### Films with (110) faces that contain tantalum and their calculated mean nearest-neighbour distance, work function, density of states near the Fermi level and surface energy

Below are the mean nearest-neighbour distance, work function, density of states near the Fermi level and surface energy of 18 films with (110) faces that contain tantalum. All values were calculated at the PBEsol level with VASP.

<table>
<tr><th>crystal</th><th>crystal structure</th><th>film</th><th>mean nearest-neighbour distance (Å)</th><th>work function (eV)</th><th>DOS within 0.2 eV of the Fermi level (states/eV per atom)</th><th>surface energy (J/m²)</th></tr>
<tr><td>ZrTaC2(110)</td><td>P4/mmm</td><td>6.8 Å</td><td>2.217</td><td>3.356</td><td>0.284</td><td>1.67</td></tr>
<tr><td>HfTaC2(110)</td><td>P4/mmm</td><td>11.3 Å</td><td>2.191</td><td>3.521</td><td>0.312</td><td>1.81</td></tr>
<tr><td>TaNbC2(110)</td><td>P4/mmm</td><td>6.7 Å</td><td>2.154</td><td>3.571</td><td>0.410</td><td>1.75</td></tr>
<tr><td>Ta3Mo3N4(110)</td><td>P4mm</td><td>8.5 Å</td><td>2.081</td><td>3.606</td><td>0.576</td><td>2.29</td></tr>
<tr><td>TiTaNbC3(110)</td><td>I4mm</td><td>8.8 Å</td><td>2.105</td><td>3.804</td><td>0.249</td><td>1.71</td></tr>
<tr><td>Ta4SeS(110)</td><td>P4mm</td><td>4.7 Å</td><td>2.566</td><td>4.075</td><td>0.854</td><td>1.67</td></tr>
<tr><td>TaC(110)</td><td>zinc blende</td><td>13.6 Å</td><td>2.047</td><td>4.158</td><td>0.360</td><td>2.45</td></tr>
<tr><td>TaVWSi6(110)</td><td>I4mm</td><td>9.0 Å</td><td>2.537</td><td>4.266</td><td>0.726</td><td>2.42</td></tr>
<tr><td>ScTaFeRu(110)</td><td>P4mm</td><td>8.7 Å</td><td>2.548</td><td>4.386</td><td>0.861</td><td>2.49</td></tr>
<tr><td>TiTaRu2(110)</td><td>P4/mmm</td><td>4.3 Å</td><td>2.544</td><td>4.403</td><td>0.796</td><td>2.48</td></tr>
<tr><td>Ta2CoMo(110)</td><td>Heusler</td><td>4.4 Å</td><td>2.495</td><td>4.463</td><td>1.345</td><td>2.67</td></tr>
<tr><td>Ta3Ru(110)</td><td>P4/mmm</td><td>9.0 Å</td><td>2.679</td><td>4.615</td><td>0.944</td><td>2.91</td></tr>
<tr><td>Ta2NbRu3(110)</td><td>P4/mmm</td><td>6.4 Å</td><td>2.632</td><td>4.620</td><td>0.751</td><td>2.58</td></tr>
<tr><td>TaRe2(110)</td><td>I4/mmm</td><td>4.5 Å</td><td>2.532</td><td>4.642</td><td>0.821</td><td>2.86</td></tr>
<tr><td>TaAlRu2(110)</td><td>P4/mmm</td><td>6.5 Å</td><td>2.588</td><td>4.764</td><td>0.753</td><td>2.72</td></tr>
<tr><td>Ta(110)</td><td>bcc</td><td>18.6 Å</td><td>2.801</td><td>4.846</td><td>1.300</td><td>2.60</td></tr>
<tr><td>TaCo2Mo(110)</td><td>Pmmm</td><td>4.3 Å</td><td>2.484</td><td>4.881</td><td>1.371</td><td>2.66</td></tr>
<tr><td>HfTaB2(110)</td><td>P4/mmm</td><td>9.3 Å</td><td>2.289</td><td>5.003</td><td>0.591</td><td>2.45</td></tr>
</table>

There is a general tendency for the work function to be larger in crystals whose surface energy is higher, with some departures. Compare Ta2CoMo(110) with HfTaB2(110). The surface energy is 2.67 J/m² for Ta2CoMo(110) and 2.45 J/m² for HfTaB2(110), so it is higher for Ta2CoMo(110), yet the work function of Ta2CoMo(110), 4.463 eV, is smaller than the 5.003 eV of HfTaB2(110). The 5 crystals that contain carbon have a mean surface energy of 1.88 J/m², against 2.52 J/m² for the others.